For this entry we calculated the bulk modulus and density of 16 crystals of space group P4/mmm, using PBE as implemented in the unnamed code.

```
crystal     bulk modulus (GPa)  density (g/cm³)
Li2MgAg                  33.14             3.38
Na6BiAs                  21.25             3.39
Rb6BiAs                   9.72             3.76
CaMgNb2P4               109.86             4.31
Na2LiTlTe3               22.79             4.42
AlIn                     47.37             5.30
MgIn3                    36.09             5.97
LiZnCu2                  83.12             6.52
MnCdTe2                  49.18             6.55
BaHfSO2                 113.10             6.85
TiVZn6                  107.89             7.02
ZnHgS2                   75.01             7.10
BaHfFe2O6               152.35             7.82
Al5Cu3Pt2               140.74             8.48
FeCo2Ni                 197.69             8.68
AuPt                    189.73            19.48
```

Crystals with a higher bulk modulus tend to have a higher density as well, though this is a tendency and not a strict rule. For CaMgNb2P4 and MnCdTe2 the rule breaks down. The bulk modulus is 109.86 GPa for CaMgNb2P4 and 49.18 GPa for MnCdTe2, while the density is 4.31 g/cm³ for CaMgNb2P4 and 6.55 g/cm³ for MnCdTe2, so the density of CaMgNb2P4 is lower. No crystal in the table has a bulk modulus above that of FeCo2Ni (197.69 GPa) or below that of Rb6BiAs (9.72 GPa). The volumes here come from PBE, which usually gives them slightly larger than measured. The densities are therefore slightly too low. These results do not show whether all the crystals here can be made. Some of them exist only on paper.